The following table summarises the maximum gap near the Fermi level and maximum atomic spin moment of 6 point defects in crystals that contain chlorine, each calculated with PBE as implemented in CP2K. The crystal structures used here had been relaxed beforehand with r2SCAN.

| crystal | crystal structure | defect | max. gap near the Fermi level (eV) | max. spin moment of an atom (μB) |
|---|---|---|---|---|
| BaClF | P4/nmm | Ba vacancy, cell of 23 atoms | 6.1 | 0.0 |
| KClO3 | P2_1/m | Te-doped, cell of 40 atoms | 4.3 | 0.3 |
| CsCl | CsCl type | F interstitial, cell of 33 atoms | 4.1 | 0.4 |
| KSn2Cl5 | I4/mcm | 12.5% In | 1.5 | 0.6 |
| Rb2SnBr3Cl3 | Fmm2 | Cl interstitial, cell of 37 atoms | 1.3 | 0.5 |
| RbNiCl3 | P6_3/mmc | Rb vacancy, cell of 29 atoms | 1.1 | 1.3 |

In most cases, a larger maximum gap near the Fermi level goes together with a smaller maximum atomic spin moment. A comparison of KSn2Cl5 with 12.5% In with the Cl interstitial in Rb2SnBr3Cl3 runs against this tendency: KSn2Cl5 with 12.5% In has a larger maximum gap near the Fermi level (1.5 eV against 1.3 eV), and yet its maximum atomic spin moment, 0.6 μB, is larger than the 0.5 μB of the Cl interstitial in Rb2SnBr3Cl3. The maximum gap near the Fermi level is largest for the Ba vacancy in BaClF (6.1 eV) and smallest for the Rb vacancy in RbNiCl3 (1.1 eV).